We calculate the lattice parameter a and density of 15 crystals with the rock-salt structure. We use SevenNet-l3i5 and run the calculations in SevenNet 0.13.0. The table below shows the results. Mean atomic mass is a property of the formula. It is not an output of the calculations.

```
crystal  a (Å)  density (g/cm³)  mean atomic mass (u)
SrO      5.206            4.878                 51.81
LaO      5.165            7.468                 77.45
ZrSi     5.419            4.981                 59.65
SnSb     6.192            6.729                120.23
HoBi     6.316            9.857                186.95
CaS      5.717            2.564                 36.07
CaO      4.842            3.281                 28.04
TaP      5.042           10.980                105.96
MgTe     5.976            4.728                 75.95
ZnO      4.338            6.622                 40.69
GaN      4.275            7.120                 41.87
BaSe     6.687            4.804                108.15
YSb      6.214            5.832                105.33
AsTe     5.937            6.429                101.26
NbC      4.505            7.620                 52.46
```

BaSe has the largest lattice parameter a in the table, at 6.687 Å. GaN has the smallest, at 4.275 Å. Crystals with a larger lattice parameter a mostly have a higher mean atomic mass as well. An exception is CaS against TaP. Its lattice parameter a is larger (5.717 Å against 5.042 Å), yet its mean atomic mass is lower (36.07 u against 105.96 u). The 4 crystals that contain oxygen have a mean lattice parameter a of 4.888 Å. The others have a mean of 5.662 Å.